## Crystals that contain aluminium: elastic constant C11, transverse speed of sound and elastic constant C12

Calculated elastic constant C11, transverse speed of sound and elastic constant C12 of 16 crystals that contain aluminium (SevenNet-l3i5, SevenNet 0.13.0).

```
crystal              C11 (GPa)  transverse speed of sound (km/s)  C12 (GPa)
Al2GaInSe6 (R3)           93.3                               1.4      59.21
RbAlSiO4 (P6_3)          101.1                               3.6      28.11
AlGaIn2Sb4 (P-4m2)        60.1                               1.7      21.03
Al3GaIn4S12 (R3)         131.5                               2.4      75.85
SrAl2GaAs (P3m1)          70.0                               1.9      40.68
AlInMo6 (Pm-3)           396.9                               2.8     181.07
Al7Co4Ag3 (P3m1)         159.3                               2.4      99.99
MgAlInO4 (R3m)           228.9                               3.6     116.33
Al2SbAs (R3m)             86.1                               2.4      37.99
MnAlSn (P4/nmm)          134.5                               2.5      20.21
Zr3Al3PdIr2 (P-62m)      219.4                               1.7     154.50
Al5GaN6 (P31m)           352.0                               5.5     132.27
Al6CuW (P4/mmm)          167.9                               2.2     120.28
Al4InN5 (R-3m)           456.0                               5.0     172.53
BaAlGaO3F2 (P-62c)       135.1                               2.9      80.71
YScAl2O6 (P-3m1)         261.8                               4.5     125.49
```

The transverse speed of sound ranges from 1.4 km/s for Al2GaInSe6 to 5.5 km/s for Al5GaN6. On the whole, the transverse speed of sound is higher where the elastic constant C11 is higher. Zr3Al3PdIr2 is an exception: its elastic constant C11 is higher than that of RbAlSiO4 (219.4 GPa against 101.1 GPa), yet its transverse speed of sound is lower (1.7 km/s against 3.6 km/s).